15 crystals of space group I-42m are listed below with their elastic constant C11 and elastic constant C13. All values were calculated with MACE-MPA-0+D3(BJ) in MACE.

```
crystal,C11 (GPa),C13 (GPa)
AgIO4,40.2,13.43
Zr2GeSnO8,383.8,133.13
Au2HgSiTe4,58.3,45.08
Li2HgSiTe4,38.8,25.62
Hf2TiSnO8,421.3,101.09
LiMg2AlSe4,59.9,40.60
KYSi2O6,497.1,163.14
Cu2HgSiTe4,69.2,44.58
Mg2AlAgSe4,67.9,46.75
AlCd2AgTe4,51.2,37.70
AlCd2CuTe4,56.7,42.43
CdAg2SiTe4,52.5,39.34
In8As7P,75.4,52.44
Hf2TiNbO8,440.7,122.42
Ag2HgSiTe4,51.4,38.55
```

Range of the elastic constant C11: from 38.8 GPa for Li2HgSiTe4 to 497.1 GPa for KYSi2O6. A higher elastic constant C13 mostly goes with a higher elastic constant C11 in this table. Zr2GeSnO8 has a higher elastic constant C13 than Hf2TiSnO8 (133.13 GPa against 101.09 GPa). Its elastic constant C11 is nevertheless lower: 383.8 GPa against 421.3 GPa. The mean elastic constant C11 is 356.6 GPa among the 5 crystals that contain oxygen and 58.1 GPa among the others. Along Cu2HgSiTe4 69.2 GPa, Ag2HgSiTe4 51.4 GPa, Au2HgSiTe4 58.3 GPa, one element moves down its group, and the elastic constant C11 goes up at some steps and down at others.